The table below lists the maximum gap near the Fermi level and distance to the site's neighbours of 13 point defects in crystals that contain aluminium, all calculated with PBEsol in GPAW.

| crystal | crystal structure | defect | max. gap near the Fermi level (eV) | mean distance to neighbours (Å) |
|---|---|---|---|---|
| BaAlBO3F2 | P-62c | 25% La | 6.109 | 2.7904 |
| Al2AsP | R3m | Pb-doped, −1.2% biaxial strain in the (0001) plane, cell of 28 atoms | 0.806 | 2.6839 |
| Al5As3P2 | I-4m2 | Sn-doped, cell of 30 atoms | 1.326 | 2.6222 |
| Al2SeS | – | 7.14% Cd, sheet | 1.442 | 2.5644 |
| AlP | wurtzite | 12.5% Sn | 1.067 | 2.5528 |
| AlInP2 | P3m1 | Hg-doped, cell of 36 atoms | 1.451 | 2.5385 |
| Al2In3As2P3 | Cm | 11.1% Si | 0.896 | 2.5347 |
| Ga3AlAs4 | Amm2 | 16.7% Ge | 0.512 | 2.4754 |
| Al3As2P | I-4m2 | Ge-doped, cell of 30 atoms | 1.316 | 2.4655 |
| Al3SbAs2 | Imm2 | Si-doped, cell of 30 atoms | 0.731 | 2.4521 |
| AlAs | wurtzite | Ge-doped, cell of 48 atoms | 1.512 | 2.4440 |
| AlGa2As3 | P3m1 | Si-doped, cell of 36 atoms | 0.521 | 2.4248 |
| MgAl2H8 | – | Cd-doped, sheet, cell of 44 atoms | 2.640 | 1.7867 |

If you compare distance to the site's neighbours with maximum gap near the Fermi level row by row, no consistent trend shows up. At the upper end of the maximum gap near the Fermi level range is BaAlBO3F2 with 25% La, with 6.109 eV. At the lower end is Ga3AlAs4 with 16.7% Ge, with 0.512 eV.